We ran LDA (VWN) calculations in FLEUR on 14 crystals of three elements, and the table shows the resulting minimum direct gap and effective electron mass. Structure relaxation was done separately with PBE+D3(BJ) before the calculations shown here. Note on the columns: the mean atomic mass follows from the formula alone and does not depend on the calculations.

```
crystal          minimum direct gap (eV)  mean atomic mass (u)  electron mass (mₑ)
SiSeS (P3m1)                       1.338                  46.4               0.309
CaCdCl4 (C2/m)                     3.469                  49.0               0.447
ZnSnO2 (I4mm)                      1.227                  54.0               0.251
WMoO4 (P-6m2)                      1.266                  57.3               0.640
LiInBr4 (Cmmm)                     1.266                  73.6               0.264
PtSnS4 (P3m1)                      1.352                  73.7               0.531
HfPtS4 (P2/m)                      0.792                  83.6               0.429
In2SeS (P-3m1)                     0.332                  85.2               0.072
BiSbS3 (P2_1/m)                    0.371                  85.4               0.187
Hf3Se2S4 (P3m1)                    1.171                  91.3               0.497
InSbSe3 (R3m)                      0.543                  94.7               0.218
WSeS (P-3m1)                       1.695                  98.3               0.487
WSeS (P6_3mc)                      1.702                  98.3               0.459
Bi2TeSe2 (R-3m)                    0.425                 140.7               0.106
```

As a rule of thumb for this table, a larger effective electron mass goes along with a larger minimum direct gap, though not in every case. The tendency does not hold for WMoO4 and CaCdCl4. Although the effective electron mass of WMoO4 is larger (0.640 mₑ against 0.447 mₑ), its minimum direct gap is smaller than that of CaCdCl4 (1.266 eV against 3.469 eV). Averaged over the 3 crystals that contain tungsten, the effective electron mass is 0.529 mₑ, compared with 0.301 mₑ for the rest. Of all the crystals in the table, WMoO4 has the largest effective electron mass at 0.640 mₑ, while In2SeS has the smallest at 0.072 mₑ.